**Log entry: minimum optical phonon frequency, Young's modulus and maximum zone-centre phonon frequency without LO shift of crystals that contain oxygen**

The table holds 10 crystals that contain oxygen with their minimum optical phonon frequency, Young's modulus and maximum zone-centre phonon frequency without LO shift, all calculated with MACE-MPA-0 using MACE.

```
crystal            min. optical phonon at Γ (cm⁻¹)  Young's modulus (GPa)  max. phonon at Γ, no LO shift (cm⁻¹)
CuAg2O3 (C2/c)                               68.14                     39                                 473.4
ZrTiSn2O6 (R3m)                              42.26                     56                                 728.7
Zn2GaAgO4 (P2/m)                            −67.37                     93                                 599.9
Sr4NbRhO8 (C2/m)                             56.43                    152                                 735.3
TaCrS2O2 (Cmmm)                              61.94                    164                                 698.2
ScNbO4 (P2_1)                               109.50                    209                                 743.7
LuNbO4 (P2_1)                               108.71                    209                                 733.2
Sr2HfGeO6 (Fm-3m)                           −95.41                    250                                 778.0
Hf2GeSnO8 (Cmmm)                             86.44                    250                                 749.5
Ge2Sn3O10 (Cmmm)                             74.06                    251                                 732.7
```

Ge2Sn3O10 has the highest Young's modulus in the table (251 GPa), and CuAg2O3 has the lowest Young's modulus (39 GPa). Where the Young's modulus is higher, the maximum zone-centre phonon frequency without LO shift is usually higher too. The rule is not strict. One exception is Ge2Sn3O10: its Young's modulus is higher than that of ScNbO4 (251 GPa against 209 GPa), yet its maximum zone-centre phonon frequency without LO shift is lower (732.7 cm⁻¹ against 743.7 cm⁻¹). Mean Young's modulus: 250 GPa over the 3 crystals that contain germanium, 132 GPa over all others. A note on the phonon frequencies: I list imaginary frequencies as negative numbers. Where one appears, the structure is not stable in this form.